### Maximum atomic spin moment and minimum direct gap of crystals that contain fluorine

Below are the maximum atomic spin moment and minimum direct gap of 6 crystals that contain fluorine. They were calculated with r2SCANh. The program was VASP. The structures used here were not relaxed with the same method. Their relaxation had been done with PBEsol. The mean atomic mass is not a result of the calculations. It follows from the formula of each crystal.

| crystal | max. spin moment of an atom (μB) | minimum direct gap (eV) | mean atomic mass (u) |
|---|---|---|---|
| LiVF3 (R-3) | 2.59 | 4.56 | 23.0 |
| FeF3 (R-3c) | 4.30 | 4.43 | 28.2 |
| MnF2 (rutile) | 4.63 | 4.30 | 31.0 |
| NiF2 (rutile) | 1.78 | 5.02 | 32.2 |
| CoF2 (rutile) | 2.77 | 3.72 | 32.3 |
| BaMnAsF (P4/nmm) | 4.10 | 1.78 | 71.5 |

In most cases, the crystal with the larger minimum direct gap has the lower mean atomic mass. NiF2 and FeF3 go against this tendency. The minimum direct gap of NiF2 is larger, at 5.02 eV against 4.43 eV. Yet its mean atomic mass is higher, at 32.2 u against 28.2 u. The largest minimum direct gap belongs to NiF2. The smallest minimum direct gap belongs to BaMnAsF.